Below you'll find 11 point defects in crystals that contain sulfur with their maximum shift of a host atom, outward shift of the neighbours and defect formation energy. These are calculated values. The method was PET-OMAD-S, run in UPET 0.3.1.

\begin{tabular}{lrrrrr}
\hline
crystal & crystal structure & defect & max. shift of a host atom (Å) & mean outward shift of neighbours (Å) & defect formation energy (eV) \\
\hline
GeS & R3m & Ge vacancy, cell of 31 atoms & 0.105 & 0.045 & -0.4 \\
TaNbS2F4 & P4/mmm & Nb-on-Ta antisite, cell of 32 atoms & 0.030 & 0.030 & -0.1 \\
NbPS & Immm & S-on-P antisite, cell of 30 atoms & 0.110 & 0.035 & 0.2 \\
Zn3BeS4 & R3m & Zn-on-Be antisite, cell of 32 atoms & 0.161 & 0.137 & 0.3 \\
ScZrAgS4 & Imma & Ag vacancy, cell of 27 atoms & 0.084 & -0.051 & 1.0 \\
SnPbSeS & Pmm2 & S vacancy, cell of 31 atoms & 0.589 & -0.157 & 1.9 \\
Cd2TeS & P-4m2 & Te vacancy, cell of 31 atoms & 0.801 & -0.192 & 2.1 \\
PdSeS & P2\_1/c & S vacancy, cell of 23 atoms & 0.494 & -0.043 & 2.4 \\
Zn6TeSe3S2 & P3m1 & S vacancy (site 1 of 2), cell of 35 atoms & 0.731 & -0.221 & 3.7 \\
Zn5Se2S3 & R3m & S vacancy (site 2 of 3), cell of 29 atoms & 0.524 & -0.245 & 3.7 \\
Mg2ZnS3 & Immm & Zn-on-S antisite (site 2 of 2), cell of 30 atoms & 0.224 & 0.187 & 4.4 \\
\hline
\end{tabular}

For defect formation energy, the Zn-on-S antisite in Mg2ZnS3 is at the top with 4.4 eV. The Ge vacancy in GeS is at the bottom with -0.4 eV. Crystals with a higher defect formation energy mostly have a larger maximum shift of a host atom as well. It is a tendency, not a strict rule. Compare the Zn-on-S antisite in Mg2ZnS3 with the Te vacancy in Cd2TeS. The Zn-on-S antisite in Mg2ZnS3 has the higher defect formation energy of the two, 4.4 eV against 2.1 eV. Its maximum shift of a host atom is still smaller, 0.224 Å against 0.801 Å. 4 crystals in the table contain zinc. Their mean defect formation energy is 3.0 eV, against 1.0 eV for the others.